Using VASP with PBEsol, we obtained the mean nearest-neighbour distance, maximum zone-centre phonon frequency without LO shift, formation energy and minimum optical phonon frequency of 11 crystals that contain tantalum, listed below.

```
crystal   structure  mean nearest-neighbour distance (Å)  max. phonon at Γ, no LO shift (cm⁻¹)  formation energy (eV/atom)  min. optical phonon at Γ (cm⁻¹)
Ta2Mo2CN      I-4m2                                 2.09                                 682.7                     -0.5174                            147.2
TaVC2         P-3m1                                 2.16                                 656.6                     -0.2428                            117.1
HfTaC2         R-3m                                 2.25                                 715.3                     -0.8985                            128.4
ZrTaC2         R-3m                                 2.25                                 694.7                     -0.8530                            152.2
NaTaS3          R3c                                 2.41                                 474.0                     -0.9487                             42.6
Li2TaSe2      P-4m2                                 2.55                                 503.9                     -0.4498                             67.6
TaCu3Te4      P-43m                                 2.59                                 224.8                     -0.2193                             64.5
Ta2Rh        I4/mcm                                 2.65                                 335.3                     -0.2987                             92.2
TaGaRu2     Heusler                                 2.65                                 245.3                     -0.5609                            164.2
Ta2GeSn        P3m1                                 2.68                                 241.9                      0.4577                            109.2
TiTaAlW       F-43m                                 2.75                                 321.2                     -0.1293                            136.4
```

The mean nearest-neighbour distance and the maximum zone-centre phonon frequency without LO shift broadly move in opposite directions: where the mean nearest-neighbour distance is larger, the maximum zone-centre phonon frequency without LO shift is mostly lower. The trend does not hold for TiTaAlW and TaCu3Te4. Although TiTaAlW has the larger mean nearest-neighbour distance (2.75 Å versus 2.59 Å), its maximum zone-centre phonon frequency without LO shift of 321.2 cm⁻¹ is higher than the 224.8 cm⁻¹ of TaCu3Te4. At the two ends of the mean nearest-neighbour distance range sit TiTaAlW, with 2.75 Å, and Ta2Mo2CN, with 2.09 Å.